We calculated the change in volume per atom and substitution energy of 12 point defects in crystals that contain nitrogen with PBEsol, using Quantum ESPRESSO, and collect the values below.

| crystal | crystal structure | defect | change in volume (%) | substitution energy (eV) |
|---|---|---|---|---|
| BN | wurtzite | Zn-doped, cell of 36 atoms | 4.381 | 6.8 |
| AlGa2N3 | Cmc2_1 | Pb-doped, cell of 24 atoms | 5.745 | 6.2 |
| Si3N4 | P6_3/m | S-doped, cell of 42 atoms | 2.644 | 5.6 |
| YSc2N3 | I4/mmm | C-doped, cell of 30 atoms | 0.780 | 4.0 |
| Al3Ga2In3N8 | P3m1 | Cd-doped, cell of 48 atoms | 1.146 | 3.2 |
| Ga3AlN4 | P-43m | Mg-doped, cell of 32 atoms | 1.281 | 3.0 |
| Sc3InN4 | I4/mmm | Pb-doped, cell of 32 atoms | 1.546 | 2.3 |
| ZrHfTiN3 | Imm2 | S-doped, cell of 30 atoms | 3.324 | 2.3 |
| MoN | P6_3/mmc | C-doped, cell of 32 atoms | 0.226 | 0.6 |
| CrN | I4/mmm | O-doped, cell of 32 atoms | 0.558 | −1.7 |
| Zr3N2 | R-3c | O-doped, cell of 30 atoms | −0.088 | −1.7 |
| ZrTiCN | R3m | O-doped, cell of 28 atoms | 0.162 | −1.9 |

The change in volume per atom and the substitution energy tend to move together. Where the change in volume per atom is larger, the substitution energy is mostly higher too. An exception appears between S-doped ZrHfTiN3 (change in volume per atom 3.324 %, substitution energy 2.3 eV) and C-doped YSc2N3 (change in volume per atom 0.780 %, substitution energy 4.0 eV). The change in volume per atom is larger for S-doped ZrHfTiN3, but its substitution energy is lower. Averaged over the 3 crystals that contain zirconium, the substitution energy is −0.4 eV. The remaining crystals average 3.3 eV. All defects are treated as neutral. Their energies refer to exchange of atoms with the pure elements.